### Maximum atomic spin moment and gap between filled and empty levels of point defects in crystals that contain nitrogen

We calculated the maximum atomic spin moment and gap between filled and empty levels for 8 point defects in crystals that contain nitrogen, using LDA in GPAW, and collected the results in the table that follows. The starting point is a set of structures relaxed with HSE06, a different method from the one behind these results.

```
crystal,crystal structure,defect,max. spin moment of an atom (μB),gap between filled and empty levels (eV)
MgGeN2,Pna2_1,"Bi-doped, cell of 32 atoms",0.1,0.00
Si3Sn3N8,C2,"Sn vacancy (site 2 of 2), cell of 27 atoms",0.3,0.00
Ge3N4,P6_3/m,"Mn-doped, cell of 42 atoms",2.5,0.03
SiN2,Pa-3,"Rh-doped, cell of 48 atoms",0.4,0.07
BN,wurtzite,"Ni-doped, cell of 72 atoms",1.5,0.20
Y2C3N6,C2/m,"Se-doped, cell of 33 atoms",0.1,0.35
Si2N2O,Cmc2_1,"W-doped, cell of 60 atoms",1.2,0.52
LiH3C3N3ClO3,R3m,"H vacancy, cell of 27 atoms",0.2,0.57
```

Knowing the gap between filled and empty levels of a crystal here doesn't tell you much about its maximum atomic spin moment, since the two aren't related in any obvious way.